## Crystals that contain selenium: calculated formation energy, band gap and effective electron mass

This table reports calculated formation energy, band gap and effective electron mass for 14 crystals that contain selenium. The calculations used LDA in SIESTA. The mean atomic mass requires no calculation, since it is fixed by the chemical formula.

| crystal | formation energy (eV/atom) | band gap (eV) | mean atomic mass (u) | electron mass (mₑ) |
|---|---|---|---|---|
| Ba3SeO2 (I4/mmm) | -2.4923 | 1.699 | 87 | 0.387 |
| Mg3Se2S (Cmc2_1) | -1.3575 | 2.775 | 44 | 0.197 |
| Mg5TeSe2S2 (R3m) | -1.2582 | 1.280 | 47 | 0.204 |
| NaAlSeS (R3m) | -1.2400 | 1.742 | 40 | 0.366 |
| Mg5CdSe4S2 (Cm) | -1.2253 | 2.428 | 51 | 0.186 |
| Na7LiSe4 (P-43m) | -1.1454 | 2.216 | 40 | 0.231 |
| ScCuSe2 (I-42d) | -0.9141 | 1.130 | 67 | 0.945 |
| MgZnSe2 (R-3m) | -0.8592 | 0.395 | 62 | 0.204 |
| Zn5TeSe2S2 (Imm2) | -0.5717 | 0.944 | 68 | 0.111 |
| GaIn3Se2S2 (P3m1) | -0.5715 | 0.352 | 80 | 0.094 |
| In2SeS (P-3m1) | -0.5667 | 0.459 | 85 | 0.080 |
| ZnCdSe2 (P-4m2) | -0.5346 | 0.831 | 84 | 0.072 |
| Sn4TeSeS2 (Pm) | -0.4663 | 0.391 | 93 | 0.178 |
| Cd6Te4SeS (Cm) | -0.3796 | 0.319 | 108 | 0.048 |

Across the table, effective electron mass and formation energy tend to run in opposite directions: crystals with a larger effective electron mass mostly have a lower formation energy. The tendency does not hold for ScCuSe2 relative to Mg3Se2S: with 0.945 mₑ against 0.197 mₑ, ScCuSe2 has the larger effective electron mass, but its formation energy of -0.9141 eV/atom is higher than that of Mg3Se2S, -1.3575 eV/atom. Likewise, MgZnSe2 has a larger effective electron mass than Mg5CdSe4S2 (0.204 mₑ and 0.186 mₑ, respectively), while the formation energy of MgZnSe2 (-0.8592 eV/atom) is higher than that of Mg5CdSe4S2 (-1.2253 eV/atom). Measured band gaps are usually larger than those obtained with LDA. Calculations of this kind do not establish whether all of these crystals can be made, and some of them exist only on paper.